Young's modulus, volume per atom and minimum optical phonon frequency of crystals of space group Amm2

This table covers 10 crystals of space group Amm2. For each, the Young's modulus, volume per atom and minimum optical phonon frequency were computed with EAM. LAMMPS 22 Jul 2025 was used.

```
crystal      Young's modulus (GPa)  volume per atom (Å³)  min. optical phonon at Γ (cm⁻¹)
Fe2Ni2Pd3Pt                    142                  13.1                            74.66
Al5Ag3                          79                  16.7                            73.55
Fe6CoPt                        225                  11.5                            97.10
Fe2CoNiPd2                     138                  12.7                           129.78
Co2NiPt                        160                  11.6                            74.80
AgAu2Pt3                       124                  15.9                            52.95
Fe2CoNi2Pd3                    135                  12.8                            82.51
FeCoNi                         144                  11.2                            99.35
CoNi2Pd3                       129                  13.2                            73.46
Fe6Co2NiPt3                    117                  11.9                            43.51
```

The volume per atom ranges from 11.2 Å³ for FeCoNi to 16.7 Å³ for Al5Ag3. Crystals with a higher Young's modulus mostly have a smaller volume per atom. This is a tendency, not a strict rule. Fe2Ni2Pd3Pt is an exception. Its Young's modulus is higher than that of Fe6Co2NiPt3 (142 GPa against 117 GPa). Yet its volume per atom, 13.1 Å³, is larger than that of Fe6Co2NiPt3, 11.9 Å³. Averaged over the 7 crystals that contain cobalt, the volume per atom is 12.1 Å³. Averaged over the others, it is 15.2 Å³.